Here the calculated Young's modulus, longitudinal speed of sound and maximum zone-centre phonon frequency without LO shift are shown for 6 crystals of space group I-43d. The values come from MACE-MPA-0 calculations carried out in MACE.

| crystal | Young's modulus (GPa) | longitudinal speed of sound (km/s) | max. phonon at Γ, no LO shift (cm⁻¹) |
|---|---|---|---|
| Ge3N4 | 232 | 7.381 | 782.9 |
| La3Pd3As4 | 44 | 3.465 | 160.3 |
| La3Au3As4 | 66 | 3.418 | 174.3 |
| In4Si3O12 | 88 | 4.879 | 963.1 |
| Sn3N4 | 106 | 5.101 | 655.3 |
| Si3N4 | 383 | 11.647 | 918.6 |

The two ends of the maximum zone-centre phonon frequency without LO shift column are In4Si3O12, whose value of 963.1 cm⁻¹ is the highest, and La3Pd3As4, whose value of 160.3 cm⁻¹ is the lowest. As a general tendency, the maximum zone-centre phonon frequency without LO shift and the Young's modulus rise together: crystals whose maximum zone-centre phonon frequency without LO shift is higher usually have a higher Young's modulus. This does not hold for In4Si3O12 and Ge3N4. Although In4Si3O12 has the higher maximum zone-centre phonon frequency without LO shift of the two (963.1 cm⁻¹ against 782.9 cm⁻¹), its Young's modulus is lower, at 88 GPa against 232 GPa. A steady fall in the maximum zone-centre phonon frequency without LO shift is seen in the series Si3N4 918.6 cm⁻¹, Ge3N4 782.9 cm⁻¹, Sn3N4 655.3 cm⁻¹, where one element is replaced by the next one down its group. Among the crystals, 3 contain nitrogen. Their mean maximum zone-centre phonon frequency without LO shift is 785.6 cm⁻¹, compared with 432.6 cm⁻¹ for the remaining ones.